Calculated lattice parameter a and density for crystals with the bcc structure

Calculations with HSE06 in VASP give the lattice parameter a and density shown here. The set holds 8 crystals with the bcc structure.

```
crystal   a (Å)  density (g/cm³)
Cu       2.8841              8.8
Ru       3.0130             12.3
Ti       3.2432              4.7
Au       3.2752             18.6
Ag       3.2982             10.0
Ta       3.3013             16.7
Li       3.4534              0.6
Sb       3.7358              7.8
```

In this table, density and lattice parameter a show no clear relation. Sb has the largest lattice parameter a in the table, at 3.7358 Å. Cu has the smallest lattice parameter a, at 2.8841 Å.